The work function and density of states near the Fermi level of 9 films with (101) faces are given below. These values come from calculations with WC in SIESTA. The geometries used here come from an earlier relaxation with PBEsol.

| crystal | crystal structure | film | work function (eV) | DOS within 0.2 eV of the Fermi level (states/eV per atom) |
|---|---|---|---|---|
| CoNiSi4(101) | P4/mmm | 12.3 Å | 4.894 | 0.26 |
| Ti3Pd2Bi(101) | – | 12 Å, Bi at the surface | 4.259 | 0.79 |
| LaCo2As2(101) | I4/mmm | 7.5 Å | 4.251 | 0.76 |
| SrCo2P2(101) | I4/mmm | 10.6 Å | 4.171 | 0.65 |
| FeBi2(101) | I4/mcm | 10.9 Å | 3.932 | 0.92 |
| BaCo2As2(101) | I4/mmm | 7.4 Å | 3.413 | 0.57 |
| HfTi3Pd2(101) | – | 12 Å, Hf at the surface | 2.924 | 0.89 |
| MgTi3Pd2(101) | – | 12 Å, Mg at the surface | 2.872 | 0.88 |
| Ti2Pd(101) | – | 12 Å, Ti at the surface | 2.791 | 0.99 |

- Look at the column for the work function. Its largest entry, 4.894 eV, is that of CoNiSi4(101). Its smallest entry, 2.791 eV, is that of Ti2Pd(101).
- Compare any two crystals in the table. In most cases, the one with the larger work function has the lower density of states near the Fermi level.
- Ti3Pd2Bi(101) and BaCo2As2(101) run against this tendency. Although Ti3Pd2Bi(101) has the larger work function (4.259 eV, compared with 3.413 eV for BaCo2As2(101)), its density of states near the Fermi level of 0.79 states/eV per atom is higher than the 0.57 states/eV per atom of BaCo2As2(101).
- Consider only the 4 crystals that contain palladium. Their mean work function comes to 3.212 eV. The remaining crystals give a mean of 4.132 eV.